Young's modulus, Poisson's ratio, elastic constant C44 and elastic constant C13 of crystals of three elements

The table lists Young's modulus, Poisson's ratio, elastic constant C44 and elastic constant C13 for 9 crystals of three elements. All values were calculated with PBE in the unnamed code.

| crystal | Young's modulus (GPa) | Poisson's ratio | C44 (GPa) | C13 (GPa) |
|---|---|---|---|---|
| ZrTiC2 (P4/mmm) | 399.8 | 0.209 | 157.78 | 106.81 |
| TiAlCu2 (P4/mmm) | 131.8 | 0.325 | 83.45 | 116.72 |
| ScGaO3 (R-3c) | 176.9 | 0.294 | 63.01 | 82.40 |
| AlInAs2 (P-4m2) | 80.1 | 0.267 | 40.76 | 42.91 |
| Ga3InP4 (P3m1) | 108.0 | 0.245 | 35.69 | 30.91 |
| CuAuSn2 (P-3m1) | 71.5 | 0.343 | 34.92 | 51.82 |
| In2SbP (P-4m2) | 60.5 | 0.280 | 29.81 | 34.80 |
| AgInTe2 (I-42d) | 35.9 | 0.337 | 18.70 | 31.32 |
| Hg3TeS2 (P3m1) | 36.0 | 0.358 | 11.41 | 29.11 |

Young's modulus ranges from 35.9 GPa for AgInTe2 to 399.8 GPa for ZrTiC2. The Young's modulus follows the elastic constant C44 in most cases. A higher elastic constant C44 tends to mean a higher Young's modulus. Compare TiAlCu2 with ScGaO3. TiAlCu2 has the higher elastic constant C44 (83.45 GPa against 63.01 GPa), but its Young's modulus is lower (131.8 GPa against 176.9 GPa).